For 16 arsenic-doped crystals the table gives maximum gap near the Fermi level, change in volume per atom, distance to the site's neighbours and substitution energy, each value calculated at the rev-vdW-DF2 level with VASP 6.6.1.

```
crystal      crystal structure                      defect  max. gap near the Fermi level (eV)  change in volume (%)  mean distance to neighbours (Å)  substitution energy (eV)
WMoSe2S2                  P3m1  As-doped, cell of 24 atoms                               0.671                  −0.8                             2.55                     1.419
ZnPbS2                     R3m  As-doped, cell of 28 atoms                               0.426                   0.6                             2.48                     2.191
SbI3                       R-3  As-doped, cell of 32 atoms                               1.926                  −1.3                             2.90                     0.620
WMoTe2S2                 P-6m2  As-doped, cell of 24 atoms                               0.243                  −0.3                             2.58                     1.332
BiI                       C2/m  As-doped, cell of 24 atoms                               0.605                  −1.4                             2.81                     0.116
WMo2Se2S4                 P3m1  As-doped, cell of 36 atoms                               0.376                  −0.9                             2.55                     1.410
WMo3Te5Se3                P3m1  As-doped, cell of 36 atoms                               0.509                  −1.3                             2.57                     0.651
PbSe                      Cmcm  As-doped, cell of 24 atoms                               0.517                  −0.8                             3.00                     1.802
W4SeS7                    P3m1  As-doped, cell of 36 atoms                               0.642                  −0.1                             2.55                     2.141
WTeS                     P-6m2  As-doped, cell of 24 atoms                               0.439                  −0.2                             2.58                     1.500
SnSb2Te2Se2                R3m  As-doped, cell of 28 atoms                               0.283                  −2.3                             2.80                     0.401
WMo3S8                    Pmm2  As-doped, cell of 24 atoms                               0.605                  −0.2                             2.54                     2.023
SbSeI                   P2_1/c  As-doped, cell of 36 atoms                               1.074                  −0.2                             2.75                     1.419
WMoTe2SeS                 P3m1  As-doped, cell of 24 atoms                               0.201                  −1.1                             2.53                     1.324
Mo4Te5S3                    Pm  As-doped, cell of 24 atoms                               0.453                  −0.4                             2.56                     1.778
MoSe2                      R3m  As-doped, cell of 36 atoms                               0.683                  −1.4                             2.56                     1.365
```

If you run down the column, As-doped ZnPbS2 has the highest substitution energy at 2.191 eV, and As-doped BiI has the lowest at 0.116 eV. There is a tendency here: where the change in volume per atom is larger, the substitution energy is usually higher too.

The tendency does not hold for every pair. As-doped SbSeI has the larger change in volume per atom (−0.2 % against −0.8 % for As-doped PbSe), yet its substitution energy of 1.419 eV is lower than that of As-doped PbSe, at 1.802 eV. We see the same kind of exception again with As-doped WMoTe2S2 and As-doped WMoSe2S2. Here As-doped WMoTe2S2 has the larger change in volume per atom, −0.3 % against −0.8 % for As-doped WMoSe2S2, so you might expect its substitution energy to follow, but the substitution energy of As-doped WMoTe2S2 is lower, at 1.332 eV compared with 1.419 eV. These are neutral defects, and each energy is for atoms exchanged with the pure elements.